Calculated formation energies of crystals of space group Pmm2

We calculate the formation energies of 9 crystals of space group Pmm2 with SevenNet-l3i5, using SevenNet 0.13.0, and collect the results in the table below. We take the mean atomic mass from the formula, so it does not depend on the calculations.

```
crystal      mean atomic mass (u)  formation energy (eV/atom)
Pb8Te3Se3S2                 146.3                       -0.48
BaZr2PbO6                    62.3                       -2.82
BaTi2PbO6                    53.6                       -2.70
Zr2HfGeO8                    46.8                       -2.80
Ba3HfTi2O9                   55.3                       -3.18
Zr3HfO8                      48.3                       -3.35
Ba2HfTiO6                    59.7                       -3.23
SiGe3O8                      31.2                       -1.84
BaHf2PbO6                    79.8                       -2.97
```

Across the table, the formation energy does not follow the mean atomic mass in any clear way. The formation energy ranges from -3.35 eV/atom for Zr3HfO8 to -0.48 eV/atom for Pb8Te3Se3S2.